Films that contain oxygen: ionisation energy, electron affinity and band gap

Below are ionisation energy, electron affinity and band gap of 9 films that contain oxygen, all computed with LAK in VASP 6.6.1. The structures used here were relaxed with LDA in advance.

\begin{tabular}{lrrrrr}
\hline
crystal & crystal structure & film & ionisation energy (eV) & electron affinity (eV) & band gap (eV) \\
\hline
ZrSi3O8(100) & Cmmm & 8.9 Å & 7.1 & 4.3 & 2.731 \\
CaZrO3(11-20) & P3m1 & 7.1 Å & 4.8 & 0.9 & 3.873 \\
Ge3S2O4(101) & – & 7 Å, S at the surface & 6.6 & 4.9 & 1.711 \\
TaNO(001) & P2\_1/c & 10.1 Å & 7.2 & 4.9 & 2.262 \\
Ta2O5(001) & C2/m & 13.8 Å & 6.7 & 3.9 & 2.815 \\
HfSnO4(100) & Cmmm & 13.4 Å & 7.8 & 5.6 & 2.157 \\
NaCNO(11-20) & R3m & 3.5 Å & 6.9 & 1.5 & 5.430 \\
Ge3Se2O4(101) & – & 7 Å, Se at the surface & 5.5 & 4.3 & 1.162 \\
GeO2(101) & – & 7 Å, O at the surface & 7.9 & 6.0 & 1.923 \\
\hline
\end{tabular}

A larger electron affinity tends to go with a higher ionisation energy. Compare Ge3Se2O4(101) with NaCNO(11-20). With 4.3 eV, Ge3Se2O4(101) has the larger electron affinity (against 1.5 eV), yet its ionisation energy of 5.5 eV is lower than the 6.9 eV of NaCNO(11-20). A further exception is Ge3S2O4(101) against ZrSi3O8(100): its electron affinity is larger (4.9 eV against 4.3 eV), but its ionisation energy is lower (6.6 eV against 7.1 eV). The 3 crystals that contain germanium have a mean electron affinity of 5.1 eV. The others average 3.5 eV. The largest electron affinity belongs to GeO2(101) (6.0 eV), the smallest to CaZrO3(11-20) (0.9 eV).